Point defects in crystals that contain antimony: gap between filled and empty levels and defect formation energy

Here we look at 7 point defects in crystals that contain antimony. For each one, the table gives the gap between filled and empty levels and defect formation energy, calculated with PBEsol using CP2K.

```
crystal	crystal structure	defect	gap between filled and empty levels (eV)	defect formation energy (eV)
Ta2NbSbO10	Cm	O interstitial, cell of 29 atoms	2.225	0.528
BSbO4	I-4	Sb vacancy, cell of 23 atoms	0.016	9.555
BiSbTe3	–	Sb-on-Te antisite (next to 4 Bi and 2 Sb), sheet, cell of 20 atoms	0.000	1.173
Sr2AlSbO6	Fm-3m	Sr vacancy, cell of 39 atoms	0.000	8.535
K2NbSbO6	Pmm2	O vacancy (site 3 of 5), cell of 29 atoms	0.000	4.007
Al2GaSb3	P3m1	Sb vacancy (next to 4 Al), cell of 23 atoms	0.000	2.939
Ge2Sb2Te5	Cm	Sb vacancy (site 2 of 2), cell of 35 atoms	0.000	1.142
```

The defect formation energy spans a range from 0.528 eV for the O interstitial in Ta2NbSbO10 up to 9.555 eV for the Sb vacancy in BSbO4. These are the lowest and highest values in the table. If we compare the gap between filled and empty levels with the defect formation energy, no clear pattern appears. Knowing one of them here does not tell us much about the other. On average, the defect formation energy is 5.656 eV for the 4 crystals that contain oxygen and 1.751 eV for all the others. Each defect is neutral, and its energy is counted for atoms exchanged with the pure elements.